**A table of calculated longitudinal speed of sound, elastic constant C12 and mean nearest-neighbour distance for crystals of space group R-3**

The table lists the longitudinal speed of sound, elastic constant C12 and mean nearest-neighbour distance of 16 crystals of space group R-3, calculated with PET-OMAD-S in UPET.

```
crystal,longitudinal speed of sound (km/s),C12 (GPa),mean nearest-neighbour distance (Å)
TiZnO3,6.987,170,1.8973
MgNiO3,7.917,133,1.8889
NaSbO3,5.021,90,2.0657
La2ZnNiS6,4.490,73,2.4130
CuAu5Sn6,3.250,73,2.7332
Li2TaAsO6,6.998,55,1.8896
MgSiSe3,4.875,53,2.4906
NbAl10W,6.962,50,2.7210
Li2TaNbO6,6.560,49,1.9820
Li2NbBiO6,5.914,48,1.9714
Sb3Se8,3.200,42,2.5984
SnPb6S7,3.433,28,2.9120
Li6InAuS4,3.102,26,2.3790
LiW6Se8,3.037,25,2.5331
Sn,3.194,25,2.8608
CrW3O12,4.119,1,1.8588
```

The highest longitudinal speed of sound in the table was found for MgNiO3, at 7.917 km/s, and the lowest for LiW6Se8, at 3.037 km/s. The longitudinal speed of sound tended to rise with the elastic constant C12. The comparison of CuAu5Sn6 with Li2NbBiO6 ran counter to this: an elastic constant C12 of 73 GPa against 48 GPa came with a longitudinal speed of sound of 3.250 km/s against 5.914 km/s, so the longitudinal speed of sound of CuAu5Sn6 was lower. For the 7 crystals that contain oxygen, the mean longitudinal speed of sound came to 6.217 km/s. For the remaining crystals it came to 3.949 km/s.